# A look at elastic constant C12, minimum optical phonon frequency, elastic constant C11 and elastic constant C33 in crystals of three elements

For 13 crystals of three elements, the elastic constant C12, minimum optical phonon frequency, elastic constant C11 and elastic constant C33 shown below come from calculations with SevenNet-l3i5, run in SevenNet 0.13.0.

```
crystal            C12 (GPa)  min. optical phonon at Γ (cm⁻¹)  C11 (GPa)  C33 (GPa)
KBiF6 (P4_2/mcm)        17.6                              -34       24.8         24
Ta2BP (R-3m)           118.7                              114      284.4        234
NaEuTl2 (P4/mmm)        19.8                               37       32.0         34
Zr3C2N (I4/mmm)        172.8                              150      416.1        457
Ti2CuPt (P4/mmm)       154.2                               86      155.2        187
Ni2CuSn3 (R-3c)        105.0                               45      116.8        134
ZrSnSe4 (P-4m2)         76.2                               41       59.8         72
AlBi3O6 (R3)           129.7                               73      162.7         93
NaCu3O2 (R-3m)          60.5                              -37       56.6         67
BaAl4Si3 (P4/mmm)       29.5                               39       48.8         39
Mg4GeSn (P4/mmm)        33.0                               81       66.7         63
Cu6AuSn (P4/mmm)       113.4                               75      165.4        156
V2ZnAl (P4/mmm)        107.2                              144      232.0        202
```

Zr3C2N tops the list for minimum optical phonon frequency with 150 cm⁻¹, while NaCu3O2 comes last with -37 cm⁻¹. Where the elastic constant C11 is higher, the minimum optical phonon frequency is mostly higher too. AlBi3O6 and Mg4GeSn go against this tendency. AlBi3O6 has the higher elastic constant C11 (162.7 GPa against 66.7 GPa), yet its minimum optical phonon frequency is lower than that of Mg4GeSn: 73 cm⁻¹ compared with 81 cm⁻¹. Among the phonon frequencies listed, negative values mark imaginary frequencies, and those indicate that the structure is not stable in its present form.